I calculated product of resistivity and mean free path, formation energy and Drude plasma energy for 13 crystals that contain rhodium with r2SCAN, using the unnamed plane-wave code. The results are collected in the table below.

| crystal | resistivity × mean free path (×10⁻¹⁶ Ω m²) | formation energy (eV/atom) | Drude plasma energy (eV) |
|---|---|---|---|
| Al3NiRh2 (P4/mmm) | 12.603 | −0.99 | 4.957 |
| Al2RhRu (P4/mmm) | 10.623 | −0.98 | 5.978 |
| SrRhAs (P6_3/mmc) | 9.642 | −0.93 | 5.199 |
| LaRh2 (cubic Laves) | 17.507 | −0.73 | 3.705 |
| AlRh2W (P4/mmm) | 13.941 | −0.64 | 5.356 |
| NbAlCuRh (P4mm) | 10.304 | −0.49 | 5.029 |
| TaCuRhRu (P4mm) | 15.435 | −0.33 | 3.969 |
| NbCuRhRu (P4mm) | 14.792 | −0.26 | 4.121 |
| RhW (P4/mmm) | 7.830 | −0.15 | 7.237 |
| AlCuRh (half-Heusler) | 10.978 | −0.12 | 5.510 |
| RhRu (P-3m1) | 4.925 | −0.01 | 7.603 |
| RhRu (WC type) | 4.848 | 0.03 | 7.721 |
| Cu2Rh (Immm) | 7.429 | 0.09 | 5.672 |

Crystals with a larger product of resistivity and mean free path mostly have a lower Drude plasma energy. An exception is Al2RhRu: its product of resistivity and mean free path (10.623 ×10⁻¹⁶ Ω m²) is larger than that of SrRhAs (9.642 ×10⁻¹⁶ Ω m²), yet its Drude plasma energy (5.978 eV) is higher than that of SrRhAs (5.199 eV). Of all the crystals, RhRu (WC type) has the highest Drude plasma energy, at 7.721 eV, and LaRh2 has the lowest, at 3.705 eV.